## Calculated band gap and surface energy of films with (110) faces

The table lists the band gap and surface energy of 14 films with (110) faces, calculated with WC in SIESTA.

\begin{tabular}{lrrrr}
\hline
crystal & crystal structure & film & band gap (eV) & surface energy (J/m²) \\
\hline
SnS(110) & Pnma & 7.5 Å & 1.05 & 0.43 \\
Ti(110) & fcc & 14.3 Å & 0.00 & 2.22 \\
GeSnTe2(110) & P4/mmm & 6.1 Å & 0.37 & 0.22 \\
LuS(110) & rock salt & 11.3 Å & 0.00 & 1.27 \\
LiPd2Sb(110) & Heusler & 6.8 Å & 0.00 & 1.00 \\
ZnNi(110) & P4/mmm & 11.5 Å & 0.00 & 2.30 \\
BaCa(110) & CsCl type & 19.6 Å & 0.00 & 0.59 \\
NiCu(110) & P4/mmm & 10.5 Å & 0.00 & 2.52 \\
TlCuSe2(110) & I-42d & 4.1 Å & 0.27 & 0.33 \\
CdCN2(110) & I-42d & 13.8 Å & 2.46 & 0.28 \\
InBi(110) & zinc blende & 7.3 Å & 0.00 & 0.37 \\
GaCuSe2(110) & I-42d & 7.9 Å & 1.23 & 0.46 \\
FeCo(110) & Cmme & 9.1 Å & 0.00 & 3.16 \\
FeNi(110) & P4/mmm & 5.2 Å & 0.00 & 3.07 \\
\hline
\end{tabular}

Among these crystals, the surface energy is highest for FeCo(110) (3.16 J/m²) and lowest for GeSnTe2(110) (0.22 J/m²). Crystals with a larger band gap tend to have a lower surface energy. GaCuSe2(110) is an exception: its band gap is larger than that of TlCuSe2(110) (1.23 eV against 0.27 eV), yet its surface energy is higher (0.46 J/m² against 0.33 J/m²).